**Crystals of space group P-6m2: density and volume per atom**

The table lists the density and volume per atom of 13 crystals of space group P-6m2, calculated with PBEsol in the unnamed code. Unlike the other columns, the mean atomic mass follows directly from the formula.

| crystal | density (g/cm³) | volume per atom (Å³) | mean atomic mass (u) |
|---|---|---|---|
| Na | 1.1 | 36.35 | 23 |
| InSe | 5.5 | 29.36 | 97 |
| Ca3Ge2 | 3.1 | 28.43 | 53 |
| Cd3Ge2 | 7.2 | 22.38 | 96 |
| Si | 2.3 | 20.03 | 28 |
| Ti3Al | 4.3 | 16.59 | 43 |
| Co3Sn2 | 9.1 | 15.18 | 83 |
| TiSi2 | 4.0 | 14.48 | 35 |
| KCdCO3F | 3.9 | 13.87 | 33 |
| GaO | 5.2 | 13.59 | 43 |
| Ti2InB2 | 6.1 | 12.66 | 46 |
| TaN | 15.2 | 10.63 | 97 |
| C | 3.5 | 5.62 | 12 |

- The density ranges from 1.1 g/cm³ for Na to 15.2 g/cm³ for TaN.
- Crystals with a higher density tend to have a higher mean atomic mass.
- TiSi2 and Ca3Ge2 run against this tendency: TiSi2 has the higher density (4.0 g/cm³ against 3.1 g/cm³), yet its mean atomic mass is lower (35 u against 53 u).
- The lower density of Ca3Ge2 compared with TiSi2, despite its heavier atoms, follows from the larger volume per atom: 28.43 Å³ for Ca3Ge2 and 14.48 Å³ for TiSi2.
- Likewise, Co3Sn2 has a higher density than InSe (9.1 g/cm³ and 5.5 g/cm³, respectively), while the mean atomic mass of Co3Sn2 (83 u) is lower than that of InSe (97 u).
- InSe is the less dense of the two, although its atoms are heavier than those of Co3Sn2. The reason is the volume per atom, which is 29.36 Å³ for InSe against 15.18 Å³ for Co3Sn2.